This table holds calculated Young's modulus, longitudinal speed of sound and elastic constant C44 for 9 crystals that contain silicon. I ran the calculations in SevenNet at the SevenNet-l3i5 level.

```
crystal      structure  Young's modulus (GPa)  longitudinal speed of sound (km/s)  C44 (GPa)
SiGe2Pb          P-4m2                   53.8                               3.941      22.08
Ru2SiGe        Heusler                   89.3                               5.536      21.88
Ni5SiAs         P4/mmm                  154.0                               5.629      80.35
Co2NiIrSi8         R3m                   70.8                               5.687      27.47
Co2NiRuSi8      P4/mmm                   72.9                               6.316      54.99
TaNbSi3C5         P3m1                  189.7                               7.035      45.74
Ti3Mo3Si2C4       P3m1                  208.2                               7.194      78.13
ZnSiO3             R3c                  314.7                               8.562     106.53
Si3Ge3N8            R3                  299.1                               8.950     103.56
```

The Young's modulus of ZnSiO3, 314.7 GPa, is the highest in the table, and that of SiGe2Pb, 53.8 GPa, is the lowest. Crystals with a higher Young's modulus mostly have a higher longitudinal speed of sound as well. I note Ru2SiGe and Co2NiIrSi8 as one departure from the rule. The Young's modulus of Ru2SiGe (89.3 GPa) is higher than that of Co2NiIrSi8 (70.8 GPa), and still its longitudinal speed of sound, 5.536 km/s, is lower than 5.687 km/s. The same break occurs between Ni5SiAs and Co2NiRuSi8, too. In my data Ni5SiAs has a Young's modulus of 154.0 GPa and Co2NiRuSi8 one of 72.9 GPa, so the Young's modulus of Ni5SiAs is higher. Even so, the longitudinal speed of sound of Ni5SiAs comes out at 5.629 km/s, which is lower than the 6.316 km/s of Co2NiRuSi8. Averaged over the 3 crystals that contain nickel, the Young's modulus is 99.2 GPa. For the rest it is 192.5 GPa.